Listed below are 11 point defects in crystals that contain oxygen. For each, the change in volume per atom, distance to the site's neighbours and maximum gap near the Fermi level were calculated with PBEsol, using GPAW.

\begin{tabular}{lrrrrr}
\hline
crystal & crystal structure & defect & change in volume (\%) & mean distance to neighbours (Å) & max. gap near the Fermi level (eV) \\
\hline
Ge2N2O & Cmc2\_1 & Cl-doped, cell of 30 atoms & 4.902 & 2.35 & 2.3 \\
SnSiO4 & Cmmm & Bi-doped, +1\% biaxial strain in the (001) plane, cell of 24 atoms & 2.085 & 2.16 & 0.9 \\
HfSnO4 & I4\_1md & 12.5\% N & 1.995 & 2.14 & 0.6 \\
ScAlCu2O4 & P2/m & 25\% Cd & 3.563 & 2.11 & 1.4 \\
BaSrTi2O6 & Amm2 & 8.33\% F & 0.592 & 2.11 & 1.9 \\
K2NbBiO6 & Fm-3m & Zr-doped, cell of 40 atoms & 0.018 & 2.10 & 0.5 \\
ZnO & zinc blende & 6.25\% H & 0.301 & 2.00 & 1.3 \\
MgZn4O5 & Cm & N-doped, cell of 30 atoms & -0.066 & 1.93 & 0.8 \\
YVO4 & I4\_1/amd & Hf-doped, cell of 36 atoms & 2.713 & 1.93 & 3.0 \\
GeO2 & P3\_221 & 16.7\% N & -0.264 & 1.85 & 1.5 \\
B6O & R-3m & 12.5\% N & 0.207 & 1.47 & 1.1 \\
\hline
\end{tabular}

The distance to the site's neighbours mostly rises with the change in volume per atom. Crystals with a larger change in volume per atom usually show a larger distance to the site's neighbours. Hf-doped YVO4 and BaSrTi2O6 with 8.33% F form an exception. The change in volume per atom of Hf-doped YVO4 is 2.713 %, against 0.592 % for BaSrTi2O6 with 8.33% F. The distance to the site's neighbours of Hf-doped YVO4 is 1.93 Å, which is smaller than the 2.11 Å of BaSrTi2O6 with 8.33% F. ScAlCu2O4 with 25% Cd is a further exception. Its change in volume per atom is larger than that of Bi-doped SnSiO4, at 3.563 % against 2.085 %. Its distance to the site's neighbours is nevertheless smaller, at 2.11 Å against 2.16 Å. The largest distance to the site's neighbours in the table belongs to Cl-doped Ge2N2O, at 2.35 Å. The smallest belongs to B6O with 12.5% N, at 1.47 Å.